Crystals of three elements: density and minimum optical phonon frequency

For 9 crystals of three elements we have calculated the density and minimum optical phonon frequency with r2SCAN, using the unnamed code, and the results are collected in the following table.

| crystal | structure | density (g/cm³) | min. optical phonon at Γ (cm⁻¹) |
|---|---|---|---|
| YGaO3 | R32 | 5.704 | 129.54 |
| GaCd3C | Pm-3m | 7.089 | -32.71 |
| Ag3AsO4 | R3c | 6.637 | 29.14 |
| Al3InAs4 | P-43m | 4.260 | 75.97 |
| LaScPb | I4/mmm | 7.129 | 54.98 |
| TaNb2W | F-43m | 13.174 | 160.72 |
| La2Si2O7 | P2_1/m | 4.545 | 57.09 |
| Cd3TeSe2 | P3m1 | 5.579 | 27.45 |
| SiGe4Sn | P3m1 | 4.992 | 49.42 |

For these crystals, knowing the density tells us little about the minimum optical phonon frequency, since the two are not clearly related here. With 7.089 g/cm³ and 7.129 g/cm³, GaCd3C and LaScPb hardly differ in density, and yet the minimum optical phonon frequency of GaCd3C, -32.71 cm⁻¹, is clearly distinct from that of LaScPb, 54.98 cm⁻¹. In the table, TaNb2W has the highest density and Al3InAs4 the lowest, with values of 13.174 g/cm³ and 4.260 g/cm³ respectively.

As we read down the table of phonon frequencies, we should keep in mind that a negative value denotes an imaginary frequency, and that this signals an unstable structure in the form considered.